### Effective electron mass, formation energy, effective hole mass and band gap for a set of crystals that contain nitrogen

Calculations with r2SCAN, performed in the unnamed code, provide the effective electron mass, formation energy, effective hole mass and band gap of the 8 crystals that contain nitrogen gathered in the following table.

```json
[
  {"crystal": "LaHfNO2", "structure": "Pmma", "electron mass (mₑ)": 0.58, "formation energy (eV/atom)": -2.9935, "hole mass (mₑ)": 0.63, "band gap (eV)": 1.7},
  {"crystal": "YSc3AlN5", "structure": "R3m", "electron mass (mₑ)": 0.28, "formation energy (eV/atom)": -1.8881, "hole mass (mₑ)": 0.41, "band gap (eV)": 0.5},
  {"crystal": "YSc4InN6", "structure": "C2", "electron mass (mₑ)": 0.36, "formation energy (eV/atom)": -1.7370, "hole mass (mₑ)": 0.48, "band gap (eV)": 1.1},
  {"crystal": "Al2GaBN4", "structure": "Pm", "electron mass (mₑ)": 0.32, "formation energy (eV/atom)": -1.1056, "hole mass (mₑ)": 0.62, "band gap (eV)": 3.9},
  {"crystal": "HfCdN2", "structure": "I4_1/amd", "electron mass (mₑ)": 0.23, "formation energy (eV/atom)": -0.9118, "hole mass (mₑ)": 0.60, "band gap (eV)": 1.0},
  {"crystal": "Mg2ZnC3N6", "structure": "C2/m", "electron mass (mₑ)": 0.95, "formation energy (eV/atom)": -0.5615, "hole mass (mₑ)": 1.00, "band gap (eV)": 3.5},
  {"crystal": "SnH5CI3N2", "structure": "Amm2", "electron mass (mₑ)": 0.26, "formation energy (eV/atom)": -0.4261, "hole mass (mₑ)": 0.13, "band gap (eV)": 1.0},
  {"crystal": "GaInC3N6", "structure": "R3c", "electron mass (mₑ)": 0.89, "formation energy (eV/atom)": -0.0808, "hole mass (mₑ)": 2.00, "band gap (eV)": 2.5}
]
```

The band gap ranges from 0.5 eV for YSc3AlN5 to 3.9 eV for Al2GaBN4. A larger effective hole mass generally goes along with a larger band gap in this set.

Not every pair follows this pattern. Although GaInC3N6 has a larger effective hole mass than Al2GaBN4, 2.00 mₑ versus 0.62 mₑ, its band gap of 2.5 eV is smaller than that of Al2GaBN4, which is 3.9 eV. With effective hole masses of 0.63 mₑ and 0.62 mₑ, LaHfNO2 and Al2GaBN4 are almost alike in this respect, but their band gaps, 1.7 eV and 3.9 eV, are clearly apart.